Computed band gaps of crystals of space group Fmm2

Calculated values of band gaps follow for 9 crystals of space group Fmm2. Method: PBE. Program: CP2K 2026.2. The crystal structures were relaxed beforehand with r2SCAN. Mean atomic mass is included for reference. It is derived from the formula alone.

```json
[
  {"crystal": "TiSi3O8", "mean atomic mass (u)": 21.68, "band gap (eV)": 4.2},
  {"crystal": "Si3GeO8", "mean atomic mass (u)": 23.74, "band gap (eV)": 4.9},
  {"crystal": "ZrSi3O8", "mean atomic mass (u)": 25.29, "band gap (eV)": 5.0},
  {"crystal": "Si3SnO8", "mean atomic mass (u)": 27.58, "band gap (eV)": 3.6},
  {"crystal": "HfSi3O8", "mean atomic mass (u)": 32.56, "band gap (eV)": 5.2},
  {"crystal": "Rb3NaH4", "mean atomic mass (u)": 35.43, "band gap (eV)": 2.7},
  {"crystal": "HfSi2SnO8", "mean atomic mass (u)": 40.11, "band gap (eV)": 3.6},
  {"crystal": "WMo3N4", "mean atomic mass (u)": 65.96, "band gap (eV)": 0.0},
  {"crystal": "Ag3W4", "mean atomic mass (u)": 151.28, "band gap (eV)": 0.0}
]
```

The band gap increases step by step down the group: TiSi3O8 4.2 eV, ZrSi3O8 5.0 eV, HfSi3O8 5.2 eV. In most cases, a higher mean atomic mass goes with a smaller band gap. HfSi3O8 and TiSi3O8 do not fit. With 32.56 u against 21.68 u, HfSi3O8 has the higher mean atomic mass. Its band gap, 5.2 eV, is nonetheless larger than that of TiSi3O8, 4.2 eV.